In this exercise we examine 10 films that contain nickel. The table reports their density of states near the Fermi level and work function, each calculated with r2SCAN as implemented in VASP. Before these calculations, the structures were relaxed with a different method, PBEsol.

| crystal | crystal structure | film | DOS within 0.2 eV of the Fermi level (states/eV per atom) | work function (eV) |
|---|---|---|---|---|
| NiCu5(010) | C2/m | 11.3 Å | 0.386 | 4.51 |
| NiSi(001) | Pmmn | 9.4 Å | 0.432 | 4.62 |
| CoNiSi4(100) | Pmmn | 5.6 Å | 0.474 | 5.00 |
| TiNiSi2(001) | Pmmn | 4.8 Å | 0.485 | 3.87 |
| TlNi2S2(101) | I4/mmm | 3.6 Å | 0.619 | 4.71 |
| TiAl3NiPt(010) | Amm2 | 3.9 Å | 0.685 | 4.28 |
| Ni3Te2(010) | P2_1/m | 5.6 Å | 0.779 | 4.67 |
| FeNi(10-11) | R-3m | 6.4 Å | 0.835 | 4.57 |
| ZrNi(001) | Cmcm | 4.0 Å | 0.986 | 3.96 |
| VNi2(001) | – | 8 Å, Ni at the surface | 1.362 | 4.95 |

In this table, the work function and the density of states near the Fermi level show no clear relation to each other. The work function is largest for CoNiSi4(100), which reaches 5.00 eV, and smallest for TiNiSi2(001), which has 3.87 eV.